### Poisson's ratio and linear thermal expansion coefficient at 300 K of crystals of three elements

The 17 crystals of three elements in the following table were each treated with PBEsol in Quantum ESPRESSO, and the table shows the calculated Poisson's ratio and linear thermal expansion coefficient at 300 K.

```
crystal     structure  Poisson's ratio  linear thermal expansion at 300 K (×10⁻⁶/K)
B3PN2           I-4m2             0.15                                         2.71
Si3GeO8          Cmmm             0.22                                         4.58
Ti2NbB6          R-3m             0.15                                         4.77
Ga2SbP          P-4m2             0.25                                         5.95
YRu3B2         P6/mmm             0.29                                         7.58
NiIrSi4        P4/mmm             0.37                                         8.03
TiSiSe         P4/nmm             0.20                                         9.79
KNbS2        P6_3/mmc             0.24                                        10.01
La2SbP         P4/mmm             0.26                                        11.36
Ca2NCl           R-3m             0.23                                        15.71
MgAgSb   half-Heusler             0.37                                        16.13
Li2InPd         F-43m             0.35                                        17.59
PbSnS2           R-3m             0.26                                        20.81
CaPbF4         P4/mmm             0.33                                        22.00
TlAgTe           Pnma             0.38                                        22.41
KHgAs        P6_3/mmc             0.26                                        25.03
Ag2BrCl        P4/mmm             0.42                                        29.60
```

If the crystals are compared in pairs, the one with the higher Poisson's ratio usually also has the larger linear thermal expansion coefficient at 300 K. NiIrSi4 and PbSnS2 go against this tendency. The Poisson's ratio is higher for NiIrSi4 (0.37) than for PbSnS2 (0.26), whereas the linear thermal expansion coefficient at 300 K of NiIrSi4, 8.03 ×10⁻⁶/K, is smaller than that of PbSnS2, 20.81 ×10⁻⁶/K. The mean Poisson's ratio is 0.39 among the 3 crystals that contain silver and 0.25 among the remainder.